This page collects 11 crystals of the Cu3Au type together with their density of states near the Fermi level, lattice parameter a and density, which we calculated with WC using Quantum ESPRESSO 7.5.

```
crystal  DOS within 0.2 eV of the Fermi level (states/eV per atom)  a (Å)  density (g/cm³)
FeCo3                                                        1.009   3.50              9.0
Al3Rh                                                        0.318   3.85              5.4
TaIr3                                                        0.372   3.89             21.3
YPb3                                                         0.588   4.81             10.6
Ag3Au                                                        0.263   4.07             12.9
MgIn3                                                        0.392   4.58              6.4
LaIn3                                                        0.524   4.71              7.7
ScPt3                                                        0.667   3.96             16.9
Cu3Au                                                        0.255   3.71             12.6
YTl3                                                         0.465   4.68             11.4
LuIn3                                                        0.414   4.53              9.3
```

Of all the crystals in the table, TaIr3 has the highest density at 21.3 g/cm³, while Al3Rh has the lowest at 5.4 g/cm³. The density does not follow the lattice parameter a in any recognisable pattern across this set. If we separate out the 3 crystals that contain indium, their mean density is 7.8 g/cm³, against 12.5 g/cm³ for the remainder of the table.